Calculated formation energy, density and mean nearest-neighbour distance of crystals of space group P-6m2 that contain copper

We calculate the formation energy, density and mean nearest-neighbour distance of 10 crystals of space group P-6m2 that contain copper with PBE, using the unnamed plane-wave code, and collect the values in the table below. Unlike the other columns, the mean atomic mass requires no calculation beyond the formula.

```
crystal    formation energy (eV/atom)  density (g/cm³)  mean atomic mass (u)  mean nearest-neighbour distance (Å)
NiCu2S3                        -0.188              4.7                  47.0                                 2.19
CoCu2Se3                       -0.036              5.8                  70.5                                 2.36
NiCu2Se3                       -0.088              5.9                  70.4                                 2.36
Al3Cu5                         -0.141              6.0                  49.8                                 2.42
NiCu2Te3                        0.020              6.3                  94.8                                 2.53
Al2Ni3Cu                       -0.402              6.8                  48.9                                 2.40
Al2CuAuO4                      -1.951              7.2                  47.3                                 1.94
Cu5Sn3                          0.134              8.0                  84.2                                 2.62
Co3Cu5                          0.416              8.1                  61.8                                 2.32
In2Ni3Cu                        0.011              9.0                  78.2                                 2.55
```

The table shows a tendency for the mean nearest-neighbour distance to increase along with the mean atomic mass. CoCu2Se3 departs from this tendency: its mean atomic mass is higher than that of Al3Cu5 (70.5 u against 49.8 u), yet its mean nearest-neighbour distance is smaller (2.36 Å against 2.42 Å). With only one element exchanged down its group, the mean nearest-neighbour distance grows step by step: NiCu2S3 2.19 Å, NiCu2Se3 2.36 Å, NiCu2Te3 2.53 Å. Of all entries, Cu5Sn3 reaches the largest mean nearest-neighbour distance (2.62 Å), while Al2CuAuO4 shows the smallest (1.94 Å).